### Calculated minimum direct gaps for crystals of space group Cm

This table collects calculated minimum direct gaps for 13 crystals of space group Cm. The calculations used r2SCAN and were carried out in VASP. All structures had previously been relaxed with PBEsol. The mean atomic mass is computed from the formula and is not an output of the calculations.

| crystal | minimum direct gap (eV) | mean atomic mass (u) |
|---|---|---|
| GaB2PN2 | 1.4 | 25 |
| Mg3ZnO4 | 3.0 | 25 |
| Sc3AlInN5 | 2.1 | 35 |
| ScInO3 | 3.5 | 42 |
| Mg2ZnCdS4 | 2.7 | 44 |
| Cs2BrClO6 | 4.5 | 48 |
| YScIn2N4 | 1.8 | 52 |
| Zr4Se3S5 | 0.3 | 64 |
| Zn2CdHgS4 | 1.4 | 72 |
| Ge3PbTe4 | 0.7 | 117 |
| InSbTe3 | 0.8 | 124 |
| Bi3SbTe3Se3 | 0.3 | 137 |
| Bi2Sb2Te5Se | 0.3 | 138 |

A mean minimum direct gap of 3.7 eV is found for the 3 crystals that contain oxygen. The other crystals average 1.2 eV. In general, a larger minimum direct gap goes with a lower mean atomic mass in this table. Compare Cs2BrClO6 and GaB2PN2: the minimum direct gap is 4.5 eV for Cs2BrClO6 and 1.4 eV for GaB2PN2, so Cs2BrClO6 has the larger minimum direct gap. Its mean atomic mass is nevertheless higher, at 48 u against 25 u.